This section collects elastic constant C12, shear modulus and Poisson's ratio for 11 crystals that contain tantalum. The values are results of MACE-MPA-0 calculations carried out with MACE.

\begin{tabular}{lrrr}
\hline
crystal & C12 (GPa) & shear modulus (GPa) & Poisson's ratio \\
\hline
HfTa3Al2C2 (P3m1) & 127.3 & 110 & 0.25 \\
TaSi7C8 (R3m) & 127.9 & 119 & 0.26 \\
Ta2Ge2O7 (Fd-3m) & 102.0 & 80 & 0.27 \\
Ta5Nb5Si6 (I-4) & 140.0 & 134 & 0.28 \\
HfTa2N3 (P-6) & 236.4 & 93 & 0.34 \\
TiTa3Co8 (P-4m2) & 159.9 & 75 & 0.35 \\
TaNbRu2 (P4/mmm) & 121.6 & 65 & 0.35 \\
Ti2TaCN2 (P3m1) & 181.4 & 89 & 0.35 \\
TaAl2Ni (I-4m2) & 182.2 & 49 & 0.36 \\
NaLaTa2O6 (Fm-3m) & 112.5 & 61 & 0.37 \\
TaPtSi (half-Heusler) & 226.0 & 18 & 0.46 \\
\hline
\end{tabular}

Among these crystals, TaPtSi has the highest Poisson's ratio (0.46), while HfTa3Al2C2 has the lowest (0.25). When the crystals are compared pairwise, the one with the higher shear modulus mostly has the lower Poisson's ratio. An exception is found in Ta5Nb5Si6 and HfTa3Al2C2. The shear modulus is 134 GPa for Ta5Nb5Si6 and 110 GPa for HfTa3Al2C2, so Ta5Nb5Si6 has the higher shear modulus, while its Poisson's ratio, 0.28, is higher than that of HfTa3Al2C2, 0.25. Crystals that contain carbon, of which there are 3, show a mean Poisson's ratio of 0.29, while the other crystals average 0.35.